**Volume per atom and density of states near the Fermi level calculated for crystals that contain rhodium**

The table below lists the volume per atom and density of states near the Fermi level of 12 crystals that contain rhodium. All values were calculated with PBE in GPAW.

| crystal | structure | volume per atom (Å³) | DOS within 0.2 eV of the Fermi level (states/eV per atom) |
|---|---|---|---|
| Al5Cu2Ag2Rh | Cm | 15.838 | 0.3 |
| LaRhSi3 | I4mm | 18.243 | 0.4 |
| Li2InRh | F-43m | 15.807 | 0.4 |
| Rh2SiGe | Pmn2_1 | 14.750 | 0.4 |
| YRh3B | Pm-3m | 14.909 | 0.7 |
| Rh3Re | P6_3/mmc | 14.213 | 1.2 |
| RhRu | WC type | 13.947 | 1.2 |
| RhIr | P4/mmm | 14.271 | 1.2 |
| NiRhMo6 | Pm-3 | 15.009 | 1.3 |
| Co3Rh | Cmmm | 11.996 | 1.3 |
| CuRh | Cmmm | 13.504 | 1.3 |
| CuRh | WC type | 13.404 | 1.4 |

Of the crystals in the table, LaRhSi3 has the largest volume per atom, at 18.243 Å³, and Co3Rh has the smallest, at 11.996 Å³. The volume per atom and the density of states near the Fermi level mostly move in opposite directions. A crystal with a larger volume per atom usually has a lower density of states near the Fermi level. One exception: NiRhMo6 has a larger volume per atom than Rh3Re (15.009 Å³ against 14.213 Å³), while the density of states near the Fermi level of NiRhMo6 is higher (1.3 states/eV per atom against 1.2 states/eV per atom). YRh3B and NiRhMo6 have nearly the same volume per atom (14.909 Å³ and 15.009 Å³), yet their values of density of states near the Fermi level differ clearly: 0.7 states/eV per atom and 1.3 states/eV per atom.